The table lists the density and volume per atom of 10 crystals of space group Cm that contain carbon, which I calculated with PBE in Quantum ESPRESSO 7.5.

```
crystal     density (g/cm³)  volume per atom (Å³)
SiC                     3.1                 10.68
Si4GeC3                 3.6                 12.83
Sc3NiBC3                4.3                 11.62
GePb2C                  8.1                 25.73
ZrTa2CN2               11.0                 12.41
TaNbCN                 11.1                 11.23
Nb3W3C5                11.4                 11.74
Ta2WMo3C6              11.7                 10.73
Hf2Ta3MoC6             12.9                 11.48
Hf2Ta3WC6              14.0                 11.46
```

The volume per atom ranges from 10.68 Å³ for SiC to 25.73 Å³ for GePb2C. Across these crystals, the density shows no clear dependence on the volume per atom.

The density follows from two numbers: the mean atomic mass and the volume per atom. Dividing the first (in u) by the second (in Å³) and multiplying by 1.6605 yields g/cm³. Sc3NiBC3 and Hf2Ta3MoC6 are almost equal in volume per atom, at 11.62 Å³ and 11.48 Å³. Their densities, 4.3 g/cm³ and 12.9 g/cm³, are clearly apart.